Calculated values of the minimum direct gap and effective electron mass for 9 crystals of four elements are summarized below. The calculations used PBEsol as implemented in CP2K 2026.2.

```
crystal,structure,minimum direct gap (eV),electron mass (mₑ)
La2TaSbO8,Cm,3.40,1.39
BaCaHf2O6,Pmm2,3.82,0.66
LuSc2AlO6,P-6m2,3.48,0.59
AlGa3B2N6,Cm,2.84,0.38
ZnAl4CdO8,F-43m,3.14,0.32
ZrHfPb2O6,I4/m,2.22,0.27
Cs2InAgCl6,Fm-3m,0.66,0.25
Sr2ZrPbO6,P4/mmm,1.33,0.22
AlIn2BN4,Cm,0.74,0.16
```

A larger minimum direct gap is mostly accompanied by a larger effective electron mass in this set, though not in every case. Compared with La2TaSbO8, BaCaHf2O6 has a larger minimum direct gap (3.82 eV versus 3.40 eV) but an effective electron mass that is smaller (0.66 mₑ versus 1.39 mₑ), contrary to the general tendency. Of all entries, La2TaSbO8 shows the largest effective electron mass and AlIn2BN4 the smallest, at 1.39 mₑ and 0.16 mₑ respectively. The calculations say nothing about whether all of these crystals can be made, and several of them exist so far only on paper.